Table of volume per atom, formation energy and elastic constant C11 for crystals with the Heusler structure

This data set holds 11 crystals with the Heusler structure with their volume per atom, formation energy and elastic constant C11, all calculated with PBEsol using Quantum ESPRESSO.

```
crystal  volume per atom (Å³)  formation energy (eV/atom)  C11 (GPa)
Sr2AuP                   25.4                       −0.89     108.57
TiInAu2                  17.6                       −0.34     148.49
ScInAu2                  18.6                       −0.67     133.49
TiV2W                    14.3                       −0.01     294.81
Li2TiAl                  14.4                        0.08      95.69
AlRu2Mo                  13.9                       −0.29     354.26
V2RuW                    13.6                       −0.20     497.91
NaAg2Sb                  20.0                       −0.10      61.32
NaLi2Sb                  19.4                       −0.59      52.56
FeCo2Si                  10.7                       −0.38     283.24
HfInPd2                  17.2                       −0.73     186.53
```

Where the volume per atom was larger, the elastic constant C11 was mostly lower. An example that did not follow was Sr2AuP against NaLi2Sb. The volume per atom was 25.4 Å³ for Sr2AuP and 19.4 Å³ for NaLi2Sb, yet the elastic constant C11 of Sr2AuP (108.57 GPa) was higher than that of NaLi2Sb (52.56 GPa). Another exception was found for TiInAu2, which had a larger volume per atom than Li2TiAl (17.6 Å³ and 14.4 Å³) but an elastic constant C11 that was higher (148.49 GPa and 95.69 GPa).